Table of transverse speed of sound, bulk modulus and shear modulus for crystals of space group P-4m2

This update covers 11 crystals of space group P-4m2, with the transverse speed of sound, bulk modulus and shear modulus of each calculated with WC in SIESTA.

| crystal | transverse speed of sound (km/s) | bulk modulus (GPa) | shear modulus (GPa) |
|---|---|---|---|
| HgCdSe2 | 1.321 | 53.9 | 12 |
| MgHgS2 | 1.760 | 57.0 | 15 |
| TlCuTe2 | 1.490 | 43.9 | 15 |
| TlCuS2 | 1.813 | 63.7 | 20 |
| In4Sb3P | 2.015 | 47.2 | 22 |
| MgCdO2 | 2.299 | 107.7 | 26 |
| SiSn3 | 2.292 | 48.8 | 27 |
| AlInP2 | 3.213 | 75.1 | 38 |
| GaAlP2 | 3.893 | 83.0 | 48 |
| SiGe3 | 3.303 | 73.2 | 49 |
| GaInN2 | 3.172 | 149.2 | 65 |

As a rough rule here, the higher the transverse speed of sound, the higher the shear modulus. The trend does not hold for GaAlP2 compared with GaInN2. With 3.893 km/s against 3.172 km/s, GaAlP2 has the higher transverse speed of sound, but its shear modulus of 48 GPa is lower than that of GaInN2, which is 65 GPa.

Splitting the table, we find a mean shear modulus of 42 GPa for the 3 crystals that contain indium and 26 GPa for the others. Of the crystals in the table, GaInN2 has the highest shear modulus, at 65 GPa, and HgCdSe2 the lowest, at 12 GPa.